Below are the minimum direct gap and effective electron mass of 14 crystals of space group Cm. They were calculated with CP2K 2026.2, using PBEsol. The crystal structures had been relaxed with r2SCAN before these calculations. Mean atomic masses were taken from the formulas and did not come from the calculations.

\begin{tabular}{lrrr}
\hline
crystal & minimum direct gap (eV) & mean atomic mass (u) & electron mass (mₑ) \\
\hline
AlIn3B2N6 & 0.7 & 39.8 & 0.201 \\
KPTeH2O3 & 3.0 & 31.0 & 0.532 \\
ZnCd6Te6Se & 0.5 & 113.2 & 0.046 \\
TaVMoO8 & 1.5 & 41.4 & 1.152 \\
KPH2SeO3 & 3.9 & 24.9 & 0.415 \\
WSnO5 & 2.1 & 54.6 & 1.537 \\
ZrHfSi2O8 & 4.4 & 37.8 & 2.003 \\
MgCd6Te6Se & 0.6 & 110.2 & 0.060 \\
AlGa2In2P5 & 1.2 & 55.1 & 0.098 \\
ZrSi2GeO8 & 4.1 & 29.0 & 0.554 \\
In4Te5O & 0.6 & 111.3 & 0.133 \\
In4Te5S & 0.5 & 112.9 & 0.099 \\
ZrHfTi2O8 & 3.0 & 41.1 & 0.803 \\
ZrHfGe2O8 & 3.8 & 45.2 & 0.517 \\
\hline
\end{tabular}

ZrHfSi2O8 had the largest effective electron mass in the table (2.003 mₑ), and ZnCd6Te6Se had the smallest effective electron mass (0.046 mₑ). Crystals with a larger minimum direct gap mostly had a larger effective electron mass as well. One exception was KPH2SeO3: its minimum direct gap was larger than that of TaVMoO8 (3.9 eV against 1.5 eV), yet its effective electron mass was smaller (0.415 mₑ against 1.152 mₑ). ZrSi2GeO8 and WSnO5 formed a further exception: ZrSi2GeO8 had the larger minimum direct gap of the two (4.1 eV against 2.1 eV), yet its effective electron mass of 0.554 mₑ was smaller than the 1.537 mₑ of WSnO5. The mean effective electron mass was 0.850 mₑ for the 9 crystals that contain oxygen, and 0.101 mₑ for the rest.